For 11 crystals that contain nickel, the net spin moment per atom, density of states near the Fermi level and formation energy were calculated with PBE in GPAW 26.7.0. The results are listed in the table below. No calculation is involved in the mean atomic mass, which follows from the composition given by the formula.

| crystal | net moment per atom (μB) | DOS within 0.2 eV of the Fermi level (states/eV per atom) | formation energy (eV/atom) | mean atomic mass (u) |
|---|---|---|---|---|
| Al2CoNi (I4/mmm) | 0.2 | 0.60 | -0.5943 | 43 |
| CoNiSi2 (Pmm2) | 0.1 | 0.36 | -0.4488 | 43 |
| Ti2Co5NiW2 (P4/mmm) | 0.6 | 0.93 | -0.0720 | 82 |
| Fe2Ni3 (Immm) | 1.4 | 0.86 | -0.0623 | 58 |
| CdNiAg3Se4 (P-43m) | 0.1 | 0.70 | -0.0603 | 90 |
| Fe3Ni2 (P4/mmm) | 1.8 | 0.69 | -0.0343 | 57 |
| Fe2Co2NiPd3 (P2/m) | 1.4 | 0.89 | 0.0072 | 76 |
| MnNi4Cu3 (I4/mmm) | 0.6 | 0.95 | 0.0159 | 60 |
| Ni3Cu (Pmmm) | 0.4 | 1.40 | 0.0335 | 60 |
| NiPd (P4/mmm) | 0.5 | 1.65 | 0.0357 | 83 |
| Ni7Au (P4/mmm) | 0.6 | 1.71 | 0.0706 | 76 |

The formation energy ranges from -0.5943 eV/atom for Al2CoNi to 0.0706 eV/atom for Ni7Au. With some exceptions, the crystals with higher densities of states near the Fermi level are also those with higher formation energies. Compare Ti2Co5NiW2 (density of states near the Fermi level 0.93 states/eV per atom, formation energy -0.0720 eV/atom) with Fe3Ni2 (density of states near the Fermi level 0.69 states/eV per atom, formation energy -0.0343 eV/atom). The density of states near the Fermi level is higher for Ti2Co5NiW2, but the formation energy is lower, contrary to the tendency. Of the crystals in the table, 4 contain cobalt. Their mean formation energy is -0.2770 eV/atom, against -0.0002 eV/atom for the remaining crystals.